For 15 point defects in crystals that contain oxygen I calculated the outward shift of the neighbours and defect formation energy with SevenNet-l3i5, using SevenNet. The results are in the table below.

| crystal | crystal structure | defect | mean outward shift of neighbours (Å) | defect formation energy (eV) |
|---|---|---|---|---|
| K2O | antifluorite | O vacancy, cell of 47 atoms | 0.233 | 0.13 |
| GaInO3 | P6_3/mmc | In-on-Ga antisite, cell of 30 atoms | 0.136 | 1.08 |
| Hf2TiSnO8 | Immm | Ti-on-Hf antisite, cell of 24 atoms | -0.069 | 1.74 |
| NbSbO5 | Cc | O vacancy (next to 2 Sb), cell of 27 atoms | 0.042 | 2.11 |
| TaNO | P2_1/c | N vacancy, cell of 23 atoms | -0.011 | 3.09 |
| Mg2BiO4 | spinel | Bi-on-Mg antisite, cell of 28 atoms | 0.142 | 3.26 |
| Bi2SeO2 | I4/mmm | Bi vacancy, cell of 24 atoms | 0.172 | 3.64 |
| SiGeSn2O8 | Cmm2 | O vacancy (site 2 of 4), cell of 23 atoms | 0.207 | 3.84 |
| Ga3InO6 | R3 | O vacancy (site 2 of 2), cell of 39 atoms | -0.071 | 4.10 |
| SiO2 | C2 | Si vacancy (site 1 of 2), cell of 35 atoms | -0.090 | 5.21 |
| K2TaNbO6 | Cm | O vacancy (site 2 of 4), cell of 29 atoms | 0.073 | 5.36 |
| TiSiO4 | F-43m | O vacancy, cell of 23 atoms | -0.232 | 5.76 |
| YNbO4 | P2/c | O vacancy (3-fold site), cell of 23 atoms | 0.137 | 5.93 |
| LuGaO3 | Cm | Ga vacancy (4-fold site), cell of 29 atoms | 0.293 | 7.82 |
| Ti3NbO8 | Cmmm | Ti vacancy (site 2 of 2), cell of 23 atoms | 0.154 | 8.77 |

Outward shift of the neighbours does not follow defect formation energy in any obvious way in these data. Mean outward shift of the neighbours: -0.049 Å for the 3 crystals that contain titanium, 0.105 Å for all others. All defects here are neutral. Their energies refer to exchanging atoms with the pure elements.